For 10 crystals that contain oxygen, the band gaps shown below come from calculations with HSE06@PBE, run in GPAW. Before these calculations, the crystal structures had been relaxed with PBEsol. Unlike the other columns, the mean atomic mass needs no calculation, since the formula alone fixes it.

```
crystal,structure,mean atomic mass (u),band gap (eV)
AuBiO2,P3m1,109,2.025
HfPbO3,Amm2,87,3.657
Ba2YBiO6,Fm-3m,67,3.961
Hf3Si2GeSn2O16,Pmm2,48,4.027
SrZr2PbO6,Pmm2,57,4.826
AlGaO3,P2_1,29,5.176
LaMg2SbO6,R-3,41,5.211
Ba2SrSO6,Fm-3m,49,5.669
LiTaO3,R-3,47,6.255
Na2SO4,Fddd,20,6.982
```

Na2SO4 tops the list for band gap with 6.982 eV, while AuBiO2 comes last with 2.025 eV. Where the mean atomic mass is higher, the band gap is mostly smaller. The tendency has exceptions, among them Ba2SrSO6 and AlGaO3. Although the mean atomic mass of Ba2SrSO6 is higher, at 49 u against 29 u, its band gap is larger: 5.669 eV against 5.176 eV.